Computed density of states near the Fermi level and maximum atomic spin moment of films with (110) faces

The table lists the density of states near the Fermi level and maximum atomic spin moment of 8 films with (110) faces, which we calculate with PBE in the unnamed code.

```
crystal,crystal structure,film,DOS within 0.2 eV of the Fermi level (states/eV per atom),max. spin moment of an atom (μB)
Hf2Fe3Co5(110),–,"10 Å, Hf at the surface",0.64,2.8
Fe2PdPt(110),Pmmm,6.6 Å,0.87,3.1
FeCo2Pt(110),–,"8 Å, Pt at the surface",1.02,2.8
ScTaFeCo(110),P4mm,4.3 Å,1.10,1.2
CuAuPtRu(110),Pmm2,6.7 Å,1.16,0.8
Co2Ir(110),–,"8 Å, Ir at the surface",1.40,1.8
RuMo(110),CsCl type,6.6 Å,1.56,0.2
Ni2PdPt(110),Pmmm,6.5 Å,1.65,0.9
```

- The density of states near the Fermi level reaches its maximum for Ni2PdPt(110) (1.65 states/eV per atom) and its minimum for Hf2Fe3Co5(110) (0.64 states/eV per atom).
- A higher density of states near the Fermi level tends to go with a smaller maximum atomic spin moment in this set.
- One exception involves Fe2PdPt(110) and Hf2Fe3Co5(110). The density of states near the Fermi level of Fe2PdPt(110) is higher (0.87 states/eV per atom against 0.64 states/eV per atom), but its maximum atomic spin moment is larger (3.1 μB against 2.8 μB).
- Splitting the table, we find a mean density of states near the Fermi level of 0.91 states/eV per atom for the 4 crystals that contain iron and of 1.44 states/eV per atom for all others.